**Maximum gap near the Fermi level, change in volume per atom and distance to the site's neighbours of point defects in crystals that contain silicon: calculated values**

We calculated the maximum gap near the Fermi level, change in volume per atom and distance to the site's neighbours of 10 point defects in crystals that contain silicon with PBE, using GPAW 26.7.0, and collected the results in the table below.

| crystal | crystal structure | defect | max. gap near the Fermi level (eV) | change in volume (%) | mean distance to neighbours (Å) |
|---|---|---|---|---|---|
| Si5Ge | P2/m | 10% B | 0.372 | -7.39 | 2.096 |
| Si2Ge | C2/m | Al-doped, cell of 24 atoms | 0.319 | 0.50 | 2.444 |
| BaSi6N8 | Imm2 | C-doped, cell of 30 atoms | 1.983 | 0.91 | 1.777 |
| Si3SnC4 | R3m | Bi-doped, cell of 32 atoms | 0.537 | 1.12 | 2.210 |
| GeSiC2 | P-4m2 | Sb-doped, cell of 32 atoms | 1.380 | 1.65 | 2.100 |
| SiC | I-4m2 | Sb-doped, +0.5% biaxial strain in the (001) plane, cell of 32 atoms | 1.307 | 1.67 | 2.084 |
| Mg2SiSnN4 | I-4 | Sb-doped, cell of 32 atoms | 1.513 | 4.25 | 2.033 |
| SiGeO4 | C2 | Cl-doped, cell of 36 atoms | 3.711 | 4.29 | 2.250 |
| Si5GeN8 | I-4 | In-doped, cell of 28 atoms | 2.559 | 4.46 | 2.104 |
| SiO2 | rutile | 6.25% F | 3.876 | 4.68 | 1.992 |

The extremes of the change in volume per atom were 4.68 % for SiO2 with 6.25% F and -7.39 % for Si5Ge with 10% B. A larger change in volume per atom was, as a rule, accompanied by a larger maximum gap near the Fermi level. The tendency did not hold for Sb-doped SiC compared with C-doped BaSi6N8: with a larger change in volume per atom (1.67 % against 0.91 %), Sb-doped SiC had a smaller maximum gap near the Fermi level, 1.307 eV against 1.983 eV.